Calculated band gaps: crystals that contain cadmium

The table below collects the band gaps for 7 crystals that contain cadmium, computed with WC in GPAW. One thing to keep in mind is that the structures were relaxed beforehand with a different method, r2SCAN. As for the mean atomic mass, that's read straight off the formula rather than computed.

```
crystal	mean atomic mass (u)	band gap (eV)
CdHgTeSe (Pmm2)	129.9	0.00
Zn2CdSb2 (P-3m1)	97.3	0.00
Cd4CCl4 (I4/mmm)	67.1	0.39
In2CdGeO6 (P-6m2)	51.1	0.00
K2CdCl4 (I4/mmm)	47.5	3.13
Ti3Cd2O8 (R-3m)	38.2	1.58
CdB2H8 (P4_2nm)	12.9	3.57
```

Most of the time, the crystal with the larger band gap is the one with the lower mean atomic mass. Not every pair fits. With 0.39 eV, Cd4CCl4 has a larger band gap than In2CdGeO6 (0.00 eV), and still its mean atomic mass of 67.1 u is higher than that of In2CdGeO6, 51.1 u.